The following table gives calculated maximum zone-centre phonon frequency without LO shift, minimum direct gap and minimum optical phonon frequency for 7 crystals that contain aluminium. The calculations used PBEsol and were carried out in ABINIT.

| crystal | structure | max. phonon at Γ, no LO shift (cm⁻¹) | minimum direct gap (eV) | min. optical phonon at Γ (cm⁻¹) |
|---|---|---|---|---|
| ScAl2GaN4 | P-42m | 697.5 | 3.347 | 207 |
| AlN | NiAs type | 786.5 | 5.082 | 205 |
| YAl2GaN4 | P-42m | 696.5 | 2.519 | 169 |
| AlGa2P3 | P3m1 | 439.8 | 1.863 | 73 |
| Al2SbP | R3m | 415.1 | 0.367 | 70 |
| AlGa2Sb3 | I-4m2 | 325.6 | 0.346 | 48 |
| AlInO3 | R-3c | 703.3 | 2.139 | -137 |

In most rows, a larger minimum direct gap is paired with a higher maximum zone-centre phonon frequency without LO shift. Treat this as a tendency, not a rule. ScAl2GaN4 and AlInO3 go against this tendency. The minimum direct gap of ScAl2GaN4 (3.347 eV) is larger than that of AlInO3 (2.139 eV), yet its maximum zone-centre phonon frequency without LO shift (697.5 cm⁻¹) is lower than the maximum zone-centre phonon frequency without LO shift of AlInO3 (703.3 cm⁻¹). Splitting the table by whether the crystals contain nitrogen gives a mean minimum direct gap of 3.649 eV for those 3 crystals and 1.179 eV for the rest. The largest minimum direct gap in the table belongs to AlN, and the smallest minimum direct gap belongs to AlGa2Sb3. When reading the table, treat a negative phonon frequency as an imaginary frequency. This means the structure, as computed, is not stable in this form.